## Lattice parameter a and formation energy for a set of crystals of space group P-4m2 that contain selenium

Using GPAW and r2SCAN, we calculated the lattice parameter a and formation energy of 10 crystals of space group P-4m2 that contain selenium, and the table that follows lists them for each crystal.

| crystal | a (Å) | formation energy (eV/atom) |
|---|---|---|
| In3AuAs2Se2 | 4.299 | -0.38 |
| ZnSnSe2 | 4.181 | -0.40 |
| Ga3AuAs2Se2 | 4.016 | -0.40 |
| In3AgAs2Se2 | 4.284 | -0.46 |
| Cd2TeSe | 4.488 | -0.65 |
| Zn2SeS | 3.901 | -0.92 |
| CsNaMgSe2 | 4.743 | -0.97 |
| CsRbMgSe2 | 4.938 | -1.00 |
| Mg4Te3Se | 4.490 | -1.15 |
| ZrTi3Se8 | 5.162 | -1.17 |

As for the lattice parameter a, the two ends of the range are marked by ZrTi3Se8 with 5.162 Å and by Zn2SeS with 3.901 Å. If you plot the formation energy against the lattice parameter a, most points follow a falling trend, so a larger lattice parameter a usually means a lower formation energy. Contrary to this tendency, In3AuAs2Se2 has a larger lattice parameter a than Zn2SeS (4.299 Å against 3.901 Å), while its formation energy is higher (-0.38 eV/atom against -0.92 eV/atom). In lattice parameter a, Cd2TeSe and Mg4Te3Se hardly differ (4.488 Å against 4.490 Å). In formation energy, however, they do: -0.65 eV/atom for Cd2TeSe, -1.15 eV/atom for Mg4Te3Se. For the 3 crystals in the table that contain magnesium, the lattice parameter a averages 4.724 Å. The other crystals have a mean lattice parameter a of 4.333 Å.